**Table of band gaps for crystals that contain gallium**

Below are the band gaps of 11 crystals that contain gallium. None of these numbers are measured. They come from HSEsol calculations done in VASP. Before these calculations, the structures had been relaxed with a different method, PBEsol. The average atomic mass is just a consequence of the composition, so it is not an output of the calculations.

| crystal | structure | mean atomic mass (u) | band gap (eV) |
|---|---|---|---|
| Y2AlGaO6 | P-6m2 | 37.1 | 4.611 |
| YGa2InO6 | P-3m1 | 43.9 | 3.505 |
| ScGaN2 | R-3m | 35.7 | 2.580 |
| GaAgO2 | P6_3/mmc | 52.4 | 2.057 |
| Ga3AsP2 | P3m1 | 57.7 | 1.977 |
| Al2GaAs2P | P3m1 | 50.8 | 1.892 |
| Ga2AsP | R3m | 61.3 | 1.847 |
| AlGaInSb3 | P3m1 | 96.1 | 0.545 |
| GaBi | zinc blende | 139.4 | 0.000 |
| Ga3AsPN | P3m1 | 54.8 | 0.000 |
| GaSbTe2S | R3m | 95.7 | 0.000 |

The mean band gap is 3.391 eV for the 3 crystals that contain oxygen and 1.105 eV for all the others. In most cases, a crystal whose mean atomic mass is higher has a band gap that is smaller. The trend does not hold everywhere. Ga2AsP has a higher mean atomic mass than Ga3AsPN (61.3 u vs. 54.8 u), and still its band gap (1.847 eV) is larger than that of Ga3AsPN (0.000 eV).